Below are 8 films that contain indium with their ionisation energy, minimum direct gap and electron affinity, each calculated in Quantum ESPRESSO using PBE+D3. The geometries are those relaxed beforehand with PBEsol.

```
crystal	crystal structure	film	ionisation energy (eV)	minimum direct gap (eV)	electron affinity (eV)
In2SbP(110)	–	8 Å, Sb at the surface	4.21	0.708	3.71
GaInSb2(11-20)	P3m1	8.9 Å	4.73	1.126	3.79
In2PN(110)	–	8 Å, N at the surface	4.81	0.364	4.59
In2AsN(11-20)	P3m1	7.7 Å	4.90	0.486	4.50
In2AsP(110)	–	8 Å, As at the surface	4.91	1.147	3.76
InAs(110)	zinc blende	4.3 Å	5.05	1.553	3.51
InP(110)	–	8 Å, P at the surface	5.22	1.325	3.89
AlInO3(11-20)	R3m	9.7 Å	5.68	1.464	4.27
```

The minimum direct gap is largest for InAs(110), at 1.553 eV, and smallest for In2PN(110), at 0.364 eV. A higher ionisation energy mostly goes with a larger minimum direct gap. Not every pair follows the rule. The ionisation energy of In2PN(110) is higher than that of In2SbP(110), 4.81 eV against 4.21 eV, yet its minimum direct gap, 0.364 eV, is smaller than that of In2SbP(110), 0.708 eV. The crystals In2AsN(11-20) and In2AsP(110) have nearly the same ionisation energy, 4.90 eV and 4.91 eV, but clearly different minimum direct gaps, 0.486 eV and 1.147 eV.